**Distance to the site's neighbours and gap between filled and empty levels of phosphorus-doped crystals that contain nitrogen**

The table lists the distance to the site's neighbours and gap between filled and empty levels of 7 phosphorus-doped crystals that contain nitrogen. All values were calculated with PBEsol in VASP.

| crystal | crystal structure | defect | mean distance to neighbours (Å) | gap between filled and empty levels (eV) |
|---|---|---|---|---|
| Mg3MoN4 | Pmn2_1 | P-doped, cell of 32 atoms | 2.40 | 2.26 |
| Al3InN4 | P-43m | P-doped, cell of 32 atoms | 2.27 | 1.37 |
| AlGa2N3 | I-4m2 | P-doped, cell of 30 atoms | 2.22 | 2.08 |
| Cu3N | ReO3 type | P-doped, cell of 32 atoms | 2.21 | 0.00 |
| BaCuN | C2/c | P-doped, cell of 36 atoms | 2.12 | 0.00 |
| CuSeCN | R3m | P-doped, cell of 32 atoms | 1.73 | 0.00 |
| NaNO3 | R-3c | P-doped, cell of 30 atoms | 1.49 | 2.98 |

Across these crystals, the distance to the site's neighbours and the gap between filled and empty levels varied without any clear relation to each other. The distance to the site's neighbours was about the same for P-doped AlGa2N3 (2.22 Å) and P-doped Cu3N (2.21 Å), while the gap between filled and empty levels was not: 2.08 eV for P-doped AlGa2N3, 0.00 eV for P-doped Cu3N.